### Films with (100) faces that contain iron compared by maximum atomic spin moment, work function and surface energy

Here are 8 films with (100) faces that contain iron. Their maximum atomic spin moment, work function and surface energy were calculated with PBEsol in Quantum ESPRESSO.

| crystal | crystal structure | film | max. spin moment of an atom (μB) | work function (eV) | surface energy (J/m²) |
|---|---|---|---|---|---|
| CrFe4(100) | C2/m | 5.7 Å | 2.483 | 4.14 | 3.099 |
| Fe3CoNi3(100) | Imm2 | 6.2 Å | 2.912 | 4.41 | 2.714 |
| Fe2CoNi(100) | I-4m2 | 3.5 Å | 2.840 | 4.41 | 2.695 |
| AlFeF5(100) | Immm | 5.4 Å | 3.352 | 4.43 | 0.758 |
| Fe2TeSe(100) | Pmmn | 3.9 Å | 1.330 | 4.52 | 0.353 |
| FeCoPt(100) | Imm2 | 5.3 Å | 3.034 | 4.68 | 2.432 |
| Fe3Co(100) | Pmma | 4.0 Å | 2.757 | 4.88 | 2.735 |
| FeCoB2(100) | Pmn2_1 | 6.0 Å | 1.782 | 5.16 | 3.436 |

There is no clear relation between the maximum atomic spin moment and the work function in this table.